## Results for crystals that contain zinc: formation energy, density and band gap

The table lists the formation energy, density and band gap of 8 crystals that contain zinc, calculated with r2SCAN in the unnamed code.

```
crystal              formation energy (eV/atom)  density (g/cm³)  band gap (eV)
MgZnS2 (Pmc2_1)                          −1.321             3.02           3.31
MgZnTe2 (Pmc2_1)                         −0.794             4.59           2.17
MgZn2 (cubic Laves)                      −0.148             5.35           0.00
ZnGa2SiN4 (I-42m)                        −0.799             5.56           3.00
Zn3GaN4 (P-43m)                           0.242             5.76           0.00
SrZnSn2O6 (P4/mmm)                       −1.733             6.24           0.98
LaZn5 (P6/mmm)                           −0.342             7.22           0.00
ZnHg5Te6 (I222)                          −0.173             8.23           0.00
```

A higher density generally goes with a smaller band gap. An exception is SrZnSn2O6. With a higher density than MgZn2 (6.24 g/cm³ and 5.35 g/cm³), it has the larger band gap (0.98 eV and 0.00 eV).

The density ranges from 3.02 g/cm³ for MgZnS2 to 8.23 g/cm³ for ZnHg5Te6. Crystals that contain magnesium, 3 in number, show a mean density of 4.32 g/cm³, while the others show 6.60 g/cm³.